# Results for point defects in crystals that contain titanium: gap between filled and empty levels and maximum atomic spin moment

This memo covers 10 point defects in crystals that contain titanium. For each, gap between filled and empty levels and maximum atomic spin moment were calculated with HSEsol, using VASP 6.6.1. Geometry relaxation was done with a different method, r2SCAN, before these calculations.

| crystal | crystal structure | defect | gap between filled and empty levels (eV) | max. spin moment of an atom (μB) |
|---|---|---|---|---|
| HfTi3O8 | C222 | O vacancy (site 2 of 3), cell of 35 atoms | 0.634 | 0.0 |
| TiC | zinc blende | Cu interstitial, cell of 55 atoms | 0.000 | 0.0 |
| ZrTiO4 | P2/c | Y-doped, cell of 24 atoms | 0.000 | 0.1 |
| SrCaTi2O6 | I-42m | Bi-doped, cell of 40 atoms | 0.000 | 0.1 |
| Zr2HfTiO8 | I-4 | Sb-doped, cell of 48 atoms | 1.079 | 0.3 |
| SrTi2PbO6 | Pmm2 | 8.33% N | 1.242 | 0.5 |
| Ba4Zr2HfTiO12 | I4mm | 8.33% N | 1.865 | 0.5 |
| PbTiO3 | P4mm | Rh-doped, cell of 40 atoms | 2.081 | 0.8 |
| Ti2SnPbO6 | P4mm | 16.7% F | 1.465 | 0.9 |
| Sr2ZrTiO6 | I4/m | Ti-on-Sr antisite, cell of 30 atoms | 0.710 | 0.9 |

- The trend is positive. Crystals whose maximum atomic spin moment is larger usually show a larger gap between filled and empty levels.
- An exception: the Ti-on-Sr antisite in Sr2ZrTiO6 has a larger maximum atomic spin moment than Ba4Zr2HfTiO12 with 8.33% N (0.9 μB, 0.5 μB), but a smaller gap between filled and empty levels (0.710 eV, 1.865 eV).
- For crystals that contain lead (3 of them), the average gap between filled and empty levels is 1.596 eV. For the others it is 0.613 eV.